Calculated minimum direct gaps for crystals of space group C2/c

The numbers below are calculated, not measured. They give minimum direct gaps for 10 crystals of space group C2/c, from PBE runs in Quantum ESPRESSO. The mean atomic mass column comes straight from the formula, not from the calculations.

```json
[
  {"crystal": "CaAlF5", "mean atomic mass (u)": 23, "minimum direct gap (eV)": 7.14},
  {"crystal": "La2SO6", "mean atomic mass (u)": 45, "minimum direct gap (eV)": 5.03},
  {"crystal": "NaGaSi2O6", "mean atomic mass (u)": 24, "minimum direct gap (eV)": 4.25},
  {"crystal": "CdP2O6", "mean atomic mass (u)": 30, "minimum direct gap (eV)": 3.91},
  {"crystal": "MgH2SeO5", "mean atomic mass (u)": 21, "minimum direct gap (eV)": 3.46},
  {"crystal": "Bi2Se3O10", "mean atomic mass (u)": 54, "minimum direct gap (eV)": 3.33},
  {"crystal": "TaNbAg2O6", "mean atomic mass (u)": 59, "minimum direct gap (eV)": 2.22},
  {"crystal": "BaC2", "mean atomic mass (u)": 54, "minimum direct gap (eV)": 2.22},
  {"crystal": "Ag2PdP2O7", "mean atomic mass (u)": 41, "minimum direct gap (eV)": 1.23},
  {"crystal": "Hg2As3I", "mean atomic mass (u)": 125, "minimum direct gap (eV)": 0.72}
]
```

Minimum direct gap and mean atomic mass tend to go opposite ways. Where the minimum direct gap is larger, the mean atomic mass is usually lower. It doesn't hold for every pair. La2SO6 has a minimum direct gap of 5.03 eV and MgH2SeO5 one of 3.46 eV. Still, the mean atomic mass of La2SO6 (45 u) is higher than that of MgH2SeO5 (21 u). Another case is Bi2Se3O10 against Ag2PdP2O7. With 3.33 eV against 1.23 eV, Bi2Se3O10 has the larger minimum direct gap. Even so, its mean atomic mass is higher: 54 u for Bi2Se3O10 and 41 u for Ag2PdP2O7. Hg2As3I has the smallest minimum direct gap here, 0.72 eV. At the other end is CaAlF5, with 7.14 eV.

Calculations like these cannot show that every crystal here can be made. Some of them are only known on paper.